Table of Debye temperature and entropy at 298 K for crystals that contain tellurium

The table lists the Debye temperature and entropy at 298 K of 16 crystals that contain tellurium. All values were calculated with PET-OMAD-S in UPET 0.3.1.

```
crystal        structure  elastic Debye temperature (K)  entropy at 298 K (J/(K·mol of atoms))
K4Li4TeS3           I4mm                            294                                     32
BeCd2Te2S          I-4m2                            218                                     37
KCuTe           P6_3/mmc                            225                                     44
OsTe2               Pa-3                            318                                     34
LiInTe2            I-42d                            164                                     41
Li2Te       antifluorite                            246                                     31
MgCd2Te3            P3m1                            157                                     45
Sr2TeS            P4/mmm                            256                                     42
MgCd3Te4              Cm                            157                                     46
K2Te        antifluorite                            151                                     49
SrAgTeF           P4/nmm                            215                                     42
MgTe2               Pa-3                            227                                     41
ZnBeTe2            P-4m2                            270                                     33
ZnCd2Te2Se          P3m1                            180                                     45
ZnCdTeSe             R3m                            196                                     43
MgCdTe2              R3m                            158                                     43
```

The Debye temperature ranges from 151 K for K2Te to 318 K for OsTe2. Crystals with a higher entropy at 298 K mostly have a lower Debye temperature. The tendency has exceptions. Compare KCuTe with LiInTe2. The entropy at 298 K of KCuTe is higher, at 44 J/(K·mol of atoms) versus 41 J/(K·mol of atoms). Its Debye temperature, at 225 K versus 164 K, is higher all the same. One more exception comes from Sr2TeS and BeCd2Te2S. Although the entropy at 298 K of Sr2TeS is higher at 42 J/(K·mol of atoms), compared with 37 J/(K·mol of atoms) for BeCd2Te2S, the Debye temperature of Sr2TeS is higher at 256 K, compared with 218 K for BeCd2Te2S. The 6 crystals that contain cadmium have a mean Debye temperature of 178 K. The others have a mean of 237 K.